This exercise uses 13 point defects in crystals that contain sulfur. Their maximum atomic spin moment and defect formation energy come from calculations with PBE in Quantum ESPRESSO.

| crystal | crystal structure | defect | max. spin moment of an atom (μB) | defect formation energy (eV) |
|---|---|---|---|---|
| BaFe2S4 | I4/m | Ba interstitial, cell of 29 atoms | 2.464 | −0.95 |
| CoCu2SiS4 | I-42m | Si-on-Cu antisite, cell of 32 atoms | 1.785 | 1.54 |
| PbS | rock salt | S-on-Pb antisite, cell of 32 atoms | 0.427 | 1.82 |
| Ga2S3 | Cc | Ga vacancy (site 1 of 2), cell of 29 atoms | 0.173 | 3.72 |
| In2CdS4 | spinel | Cd vacancy, cell of 27 atoms | 0.236 | 3.72 |
| LiAlS2 | P3m1 | Al-on-S antisite (next to 3 Al and 1 Li), cell of 36 atoms | 0.128 | 4.73 |
| PtS2 | – | Pt vacancy, sheet, cell of 35 atoms | 0.350 | 4.98 |
| Mg2SeS | R3m | Mg vacancy (next to 3 S and 1 Se), cell of 31 atoms | 0.367 | 5.58 |
| Na5CoSO2 | P4/mmm | O vacancy, cell of 35 atoms | 1.683 | 5.72 |
| MgCdS2 | P3m1 | Mg vacancy, cell of 35 atoms | 0.230 | 5.84 |
| Al2CS | R3m | Al vacancy (3-fold site), −2% biaxial strain in the (0001) plane, cell of 27 atoms | 0.176 | 5.86 |
| TiCrS4 | Cmmm | Ti vacancy, cell of 23 atoms | 1.879 | 6.27 |
| BeSO4 | I-4 | Be vacancy, cell of 29 atoms | 0.238 | 9.06 |

The maximum atomic spin moment and the defect formation energy show no clear relation in this table. The maximum atomic spin moment of the Cd vacancy in In2CdS4 is 0.236 μB, close to the 0.238 μB of the Be vacancy in BeSO4. The defect formation energy, however, is 3.72 eV for the Cd vacancy in In2CdS4 and 9.06 eV for the Be vacancy in BeSO4. We treat neutral defects only. Atoms are exchanged with the pure elements, and the energies are given on that basis.